**Table of density and mean nearest-neighbour distance for crystals that contain oxygen**

The table lists the density and mean nearest-neighbour distance of 9 crystals that contain oxygen, calculated with non-SCC DFTB in DFTB+. The column for mean atomic mass comes from the formula, not from the calculations.

```
crystal          density (g/cm³)  mean atomic mass (u)  mean nearest-neighbour distance (Å)
SiO2 (Cmce)                2.020                  20.0                               1.5828
SiO2 (P6_3/mmc)            2.051                  20.0                               1.5807
SiO2 (R32)                 2.199                  20.0                               1.5958
SiO2 (Cc)                  2.325                  20.0                               1.5891
SiO2 (P4_32_12)            2.460                  20.0                               1.5951
SiO2 (P3_221)              2.705                  20.0                               1.5929
SiO2 (P3_121)              2.706                  20.0                               1.5930
SiO2 (P4_2/mnm)            4.446                  20.0                               1.7543
SiO2 (rutile)              4.446                  20.0                               1.7543
```

The mean nearest-neighbour distance and the density tend to rise together: a larger mean nearest-neighbour distance usually comes with a higher density. The tendency does not hold for SiO2 (R32) and SiO2 (P3_221). Although SiO2 (R32) has a larger mean nearest-neighbour distance (1.5958 Å against 1.5929 Å), its density of 2.199 g/cm³ is lower than the 2.705 g/cm³ of SiO2 (P3_221).